We calculated the Young's modulus, elastic constant C11 and maximum atomic spin moment of 6 crystals of three elements with PBE. The runs were done in the unnamed code. The table shows the results.

| crystal | structure | Young's modulus (GPa) | C11 (GPa) | max. spin moment of an atom (μB) |
|---|---|---|---|---|
| TiNbO4 | P-42_1m | 245 | 267 | 0.217 |
| ZnCuO2 | P3m1 | 88 | 179 | 0.234 |
| Co3HgC | Pm-3m | 243 | 355 | 0.413 |
| Mn3GaC | Pm-3m | 305 | 440 | 1.218 |
| HfFeO3 | R-3 | 75 | 264 | 3.406 |
| GdLuIn2 | Heusler | 55 | 62 | 7.034 |

The largest value of the Young's modulus is 305 GPa, for Mn3GaC. The smallest is 55 GPa, for GdLuIn2. Crystals with a higher Young's modulus mostly have a higher elastic constant C11. Compare TiNbO4 and Co3HgC. TiNbO4 has a higher Young's modulus, 245 GPa against 243 GPa. Yet its elastic constant C11 is lower, 267 GPa against 355 GPa.